For 6 films with (010) faces that contain germanium, electron affinity, band gap and ionisation energy were calculated with PBEsol in GPAW and are tabulated below.

| crystal | crystal structure | film | electron affinity (eV) | band gap (eV) | ionisation energy (eV) |
|---|---|---|---|---|---|
| Ge3Sn(010) | P2_1/m | 4.1 Å, H-capped | 2.9 | 2.419 | 5.3 |
| Si2Ge3Sn(010) | Cm | 8.1 Å, H-capped | 3.5 | 1.064 | 4.5 |
| SiGe5(010) | Imm2 | 18.0 Å, H-capped | 3.8 | 0.543 | 4.3 |
| Si3GeH(010) | – | 13 Å, H-capped, H at the surface | 3.9 | 0.502 | 4.4 |
| SiGe(010) | Ama2 | 22.2 Å, H-capped | 3.9 | 0.563 | 4.5 |
| SiGe3(010) | Imm2 | 19.6 Å, H-capped | 4.0 | 0.156 | 4.2 |

With 4.0 eV, SiGe3(010) tops the table in electron affinity. At the bottom is Ge3Sn(010), with 2.9 eV. Crystals whose band gap is larger tend to have a smaller electron affinity. Compared with SiGe5(010), SiGe(010) has a larger band gap (0.563 eV, 0.543 eV) and still a larger electron affinity (3.9 eV, 3.8 eV).